# Crystals of the Cu3Au type: computed mean nearest-neighbour distance, longitudinal speed of sound and Poisson's ratio

The mean nearest-neighbour distance, longitudinal speed of sound and Poisson's ratio of 15 crystals of the Cu3Au type, calculated at the PBEsol level with GPAW 26.7.0, are listed in the table.

| crystal | mean nearest-neighbour distance (Å) | longitudinal speed of sound (km/s) | Poisson's ratio |
|---|---|---|---|
| ScAl3 | 2.881 | 7.833 | 0.1850 |
| FeCo3 | 2.474 | 6.367 | 0.3110 |
| PtRu3 | 2.686 | 6.353 | 0.2402 |
| ZrCo3 | 2.610 | 5.843 | 0.3222 |
| CoCu3 | 2.512 | 5.316 | 0.3554 |
| HfCo3 | 2.603 | 5.218 | 0.3180 |
| Al3Ag | 2.855 | 5.064 | 0.3852 |
| LuPd3 | 2.844 | 4.423 | 0.3135 |
| CuPt3 | 2.720 | 4.381 | 0.3574 |
| PdPt3 | 2.762 | 4.312 | 0.3802 |
| Pd3Pb | 2.855 | 4.184 | 0.3470 |
| Ag3Au | 2.872 | 3.737 | 0.3780 |
| LaSn3 | 3.347 | 3.733 | 0.2799 |
| Mg3Hg | 3.081 | 3.643 | 0.3175 |
| MgAu3 | 2.893 | 3.509 | 0.3971 |

Among the crystals listed, LaSn3 exhibits the largest mean nearest-neighbour distance, at 3.347 Å, while FeCo3 exhibits the smallest, at 2.474 Å. As a general tendency, crystals whose longitudinal speed of sound is higher have a smaller mean nearest-neighbour distance. An exception is provided by ScAl3 and CuPt3: ScAl3 has the higher longitudinal speed of sound (7.833 km/s against 4.381 km/s), yet its mean nearest-neighbour distance is larger (2.881 Å against 2.720 Å).